Elastic constant C13 and transverse speed of sound across crystals of four elements

This table covers 12 crystals of four elements. It shows elastic constant C13 and transverse speed of sound. These were computed with PBE, using VASP.

| crystal | structure | C13 (GPa) | transverse speed of sound (km/s) |
|---|---|---|---|
| ZnAlInSe4 | I-4 | 23.54 | 2.06 |
| InBAsN | P3m1 | 40.58 | 3.27 |
| Ca2ZnCdS4 | P4/mmm | 35.14 | 3.08 |
| Cd4Te2SeS | P3m1 | 28.01 | 1.61 |
| Be2HgTe2Se | I-4m2 | 39.70 | 2.10 |
| RbPb2PBr2 | P-6m2 | 18.10 | 1.49 |
| Pb3TeSeS | P3m1 | 34.03 | 1.84 |
| NaLaBiI | P4/mmm | 10.26 | 1.74 |
| Nb2MoCN2 | P-6m2 | 148.35 | 4.84 |
| WMoSi2Ge2 | P4mm | 88.17 | 4.13 |
| Zn2HgTe2S | P3m1 | 28.39 | 1.70 |
| Be3HgSeS3 | P3m1 | 39.29 | 2.68 |

The highest transverse speed of sound in the table belongs to Nb2MoCN2. The lowest belongs to RbPb2PBr2. Elastic constant C13 and transverse speed of sound tend to go together. Where the elastic constant C13 is higher, the transverse speed of sound is usually higher too. Compare Cd4Te2SeS with NaLaBiI. Cd4Te2SeS has the higher elastic constant C13: 28.01 GPa against 10.26 GPa. Its transverse speed of sound is lower, though: 1.61 km/s against 1.74 km/s. Compare also Be2HgTe2Se with Ca2ZnCdS4. The elastic constant C13 is higher for Be2HgTe2Se (39.70 GPa) than for Ca2ZnCdS4 (35.14 GPa). The transverse speed of sound of Be2HgTe2Se (2.10 km/s) is nevertheless lower than that of Ca2ZnCdS4 (3.08 km/s). For the 4 crystals that contain tellurium, the mean transverse speed of sound comes to 1.81 km/s. For all other crystals, it comes to 2.91 km/s.